# Table of transverse speed of sound, bulk modulus and volume per atom for crystals of space group P4/mmm

The table below holds the transverse speed of sound, bulk modulus and volume per atom for 20 crystals of space group P4/mmm. All values are computed with MACE-MPA-0 in MACE 0.3.16.

| crystal | transverse speed of sound (km/s) | bulk modulus (GPa) | volume per atom (Å³) |
|---|---|---|---|
| MgSnTe2 | 1.9 | 37 | 29.97 |
| Al2TeS | 2.5 | 49 | 21.81 |
| CuPbS2 | 2.0 | 64 | 20.89 |
| Mg2AgAu | 1.8 | 66 | 18.17 |
| NiPdSn4 | 1.6 | 76 | 22.47 |
| Al5Co | 3.2 | 99 | 14.74 |
| Ba3Nb2SnO9 | 3.4 | 130 | 14.58 |
| Ba2TaInO6 | 3.3 | 136 | 14.93 |
| Al2Pd9Ge | 2.4 | 151 | 15.13 |
| CsNaNb2O6 | 4.2 | 161 | 13.71 |
| BaZrAl2O6 | 4.4 | 175 | 10.88 |
| LaHf2AgO6 | 3.0 | 181 | 13.87 |
| Cr2Fe2C | 3.9 | 188 | 10.64 |
| MnFeCo2 | 3.4 | 193 | 11.73 |
| YScAl2O6 | 4.9 | 203 | 9.91 |
| NbRu | 2.4 | 203 | 16.02 |
| FeCo6Pt7 | 2.6 | 233 | 13.61 |
| NbCoRu2 | 3.0 | 253 | 14.00 |
| ZrNbCN | 4.4 | 289 | 11.76 |
| VMoC2 | 4.8 | 350 | 9.77 |

The volume per atom and the transverse speed of sound tend to run against each other: where the volume per atom is larger, the transverse speed of sound is mostly lower. Against this tendency, the transverse speed of sound of Ba3Nb2SnO9 (3.4 km/s) is higher than that of FeCo6Pt7 (2.6 km/s), although Ba3Nb2SnO9 has a larger volume per atom (14.58 Å³ against 13.61 Å³). I see the same kind of exception for Ba2TaInO6 and LaHf2AgO6. With 14.93 Å³, Ba2TaInO6 has a larger volume per atom than LaHf2AgO6 with 13.87 Å³, but its transverse speed of sound of 3.3 km/s is higher than the 3.0 km/s of LaHf2AgO6.